Calculations with vdW-DF-cx in SIESTA 5.4.2 provide the effective electron mass and minimum direct gap of the 17 crystals of three elements gathered in the table below. The geometries on which these values rest were obtained earlier by relaxation with r2SCAN.

```
crystal   structure  electron mass (mₑ)  minimum direct gap (eV)
Al5InN6          Cm                0.32                    2.813
NaSbO2         C2/c                0.42                    1.402
MgZn5O6        C222                0.19                    1.220
CdSnO3          R32                0.14                    0.615
Al3SbAs2       P3m1                0.33                    0.729
MgSnO3          R32                0.26                    2.371
YAl3O6         C2/m                0.40                    4.666
SnSiO4           P2                0.64                    2.740
ZnGe3O7          C2                0.26                    2.313
GaInP2         P3m1                0.09                    0.653
TaNbO5         Cmcm                0.38                    1.179
SiGeO4         P321                0.90                    4.024
Si3GeO8        Fmm2                1.14                    5.141
TaSbO5         Cmcm                0.41                    0.987
ScInO3         P3m1                0.34                    2.142
TlCu7O4        C2/m                0.21                    0.667
ZnSnO3          R32                0.19                    1.371
```

The effective electron masses range from 0.09 mₑ for GaInP2 up to 1.14 mₑ for Si3GeO8. The minimum direct gap and the effective electron mass tend to go together: where the minimum direct gap is larger, the effective electron mass is mostly larger as well. A departure from this tendency is seen for MgSnO3 and TaSbO5. Of the two, MgSnO3 has the larger minimum direct gap, 2.371 eV compared with 0.987 eV, whereas its effective electron mass, 0.26 mₑ, is smaller than the 0.41 mₑ of TaSbO5. The tendency is broken as well by Al5InN6 and NaSbO2. Of the two, Al5InN6 has the larger minimum direct gap (2.813 eV against 1.402 eV), whereas its effective electron mass is smaller: 0.32 mₑ for Al5InN6 and 0.42 mₑ for NaSbO2. Among the 3 crystals that contain silicon, the effective electron mass is 0.89 mₑ on average, while the remaining crystals give a mean of 0.28 mₑ.